The table lists surface energy, mean nearest-neighbour distance, minimum direct gap and electron affinity for 6 films with (001) faces, all computed with optB88-vdW in CP2K.

```
crystal,crystal structure,film,surface energy (J/m²),mean nearest-neighbour distance (Å),minimum direct gap (eV),electron affinity (eV)
TlBr(001),rock salt,6.8 Å,0.179,3.148,3.080,2.54
PbSe(001),rock salt,12.4 Å,0.333,2.921,1.121,3.61
KVSe2(001),C2/c,7.8 Å,0.775,2.557,0.349,4.01
ZrTiO4(001),P2_12_12,11.4 Å,2.583,1.958,2.469,2.36
CsI3(001),Pnma,10.1 Å,0.213,3.199,1.577,4.56
ZnWO4(001),P2/c,9.9 Å,1.222,1.838,3.444,4.85
```

Crystals with a larger mean nearest-neighbour distance mostly have a lower surface energy. An exception: ZrTiO4(001) has a larger mean nearest-neighbour distance than ZnWO4(001) (1.958 Å, 1.838 Å), and still its surface energy is higher (2.583 J/m², 1.222 J/m²). At 3.199 Å, the mean nearest-neighbour distance of CsI3(001) is the largest here. The mean nearest-neighbour distance of ZnWO4(001), 1.838 Å, is the smallest.